A computational survey of density, volume per atom and band gap in crystals of space group Pmn2_1 that contain oxygen

I calculated the density, volume per atom and band gap of 10 crystals of space group Pmn2_1 that contain oxygen with PBEsol in VASP 6.6.1 and list the results in the table below.

\begin{tabular}{lrrr}
\hline
crystal & density (g/cm³) & volume per atom (Å³) & band gap (eV) \\
\hline
MgCdGe2O6 & 6.36 & 9.9 & 1.93 \\
RhIrO4 & 9.53 & 10.4 & 0.00 \\
LiYTi2O6 & 4.49 & 10.6 & 2.86 \\
SiPbO4 & 7.67 & 10.8 & 0.32 \\
TaVO4 & 7.48 & 11.0 & 0.00 \\
NbWO4 & 8.33 & 11.3 & 0.00 \\
VWO5 & 5.94 & 12.6 & 0.00 \\
TaAsO4 & 6.97 & 12.7 & 2.06 \\
MgSnO2 & 4.98 & 14.6 & 0.99 \\
KLaSi2O6 & 3.51 & 15.6 & 2.72 \\
\hline
\end{tabular}

Crystals with a larger band gap tend to have a lower density. An exception: SiPbO4 has a larger band gap than VWO5 (0.32 eV against 0.00 eV), yet its density of 7.67 g/cm³ is higher than the 5.94 g/cm³ of VWO5.